**Elastic constant C44 and basal-plane lattice thermal conductivity at 300 K of crystals of space group R-3m**

This table covers elastic constant C44 and basal-plane lattice thermal conductivity at 300 K for 6 crystals of space group R-3m. The numbers come from calculations. They were run in Quantum ESPRESSO with PBEsol.

```
crystal,C44 (GPa),basal-plane lattice thermal conductivity at 300 K (W/(m K))
LiScS2,31,7.3
BaHgO2,5,5.9
InAgO2,11,15.2
Li4NCl,28,3.5
NaRhO2,57,51.2
CuRhO2,27,66.3
```

The top value of the elastic constant C44 belongs to NaRhO2: 57 GPa. The bottom value belongs to BaHgO2: 5 GPa. In this set, the basal-plane lattice thermal conductivity at 300 K does not follow the elastic constant C44 in any clear way.